### Band gaps across crystals that contain nitrogen

The table lists band gaps for 10 crystals that contain nitrogen, calculated with r2SCAN+D3(BJ) in VASP 6.6.1. The underlying structures come from a prior relaxation with r2SCAN. The mean atomic mass is not a calculated result but follows from the formula.

| crystal | structure | band gap (eV) | mean atomic mass (u) |
|---|---|---|---|
| In3As2N | Imm2 | 0.0 | 85 |
| Ga2InAsN2 | Cm | 0.0 | 60 |
| GaH3NF3 | Aem2 | 6.3 | 18 |
| Al4Ga2AsN5 | Cm | 0.0 | 33 |
| AlIn3N4 | P6_3mc | 1.0 | 53 |
| NaAsBrN | R3m | 1.3 | 48 |
| Al5GaN6 | P-6m2 | 3.2 | 24 |
| Ga3AlN4 | Cm | 2.9 | 37 |
| Al3As2N | Imm2 | 0.2 | 41 |
| GaAl3N4 | R3m | 3.5 | 26 |

The mean atomic mass and the band gap largely run against each other: a higher mean atomic mass usually comes with a smaller band gap. Against this tendency, AlIn3N4 has a higher mean atomic mass than Al4Ga2AsN5 (53 u against 33 u) and still a larger band gap (1.0 eV against 0.0 eV). The mean band gap is 0.3 eV for the 5 crystals that contain arsenic and 3.4 eV for the remainder.